# Crystals that contain germanium: Debye temperature, shear modulus, mean nearest-neighbour distance and density

Values of Debye temperature, shear modulus, mean nearest-neighbour distance and density for 15 crystals that contain germanium. They were calculated in MACE with MACE-MPA-0.

| crystal | structure | elastic Debye temperature (K) | shear modulus (GPa) | mean nearest-neighbour distance (Å) | density (g/cm³) |
|---|---|---|---|---|---|
| HfGeO4 | Fmmm | 211.2 | 11 | 1.81 | 3.3 |
| ZrGeO4 | C2/m | 330.1 | 25 | 1.86 | 4.7 |
| Mg2GeSnO6 | Cm | 481.5 | 51 | 1.89 | 4.6 |
| SiGe5N8 | R-3m | 788.4 | 160 | 1.92 | 6.0 |
| Ni3IrSi2Ge2 | Pm | 394.1 | 69 | 2.34 | 8.7 |
| Ni4SiGe3 | I4mm | 336.0 | 43 | 2.39 | 7.8 |
| Cu2GePbSe2S2 | C2 | 155.9 | 10 | 2.39 | 5.7 |
| HfTiCo4Ge4 | Cmmm | 365.0 | 61 | 2.42 | 8.7 |
| CoNiSiGe | Pmmm | 265.1 | 25 | 2.44 | 7.8 |
| Si2Ge3Sn | I-4m2 | 287.4 | 28 | 2.46 | 4.6 |
| TiTaGe2 | R-3m | 334.9 | 61 | 2.57 | 9.0 |
| ZrTi2MoGe4 | C2/m | 331.1 | 45 | 2.58 | 6.7 |
| W2Si3Ge | P4mm | 565.8 | 178 | 2.61 | 10.4 |
| Ge7Sn5 | C2 | 186.4 | 16 | 2.62 | 5.9 |
| Cs3CuGe4 | Pmmn | 138.9 | 8 | 2.96 | 4.3 |

Debye temperature and shear modulus tend to rise together. Where the Debye temperature is higher, the shear modulus is mostly higher. Compare Mg2GeSnO6 with HfTiCo4Ge4. Mg2GeSnO6 has the higher Debye temperature (481.5 K against 365.0 K), but its shear modulus is lower (51 GPa against 61 GPa). For shear modulus, the top value is 178 GPa, for W2Si3Ge. The bottom value is 8 GPa, for Cs3CuGe4.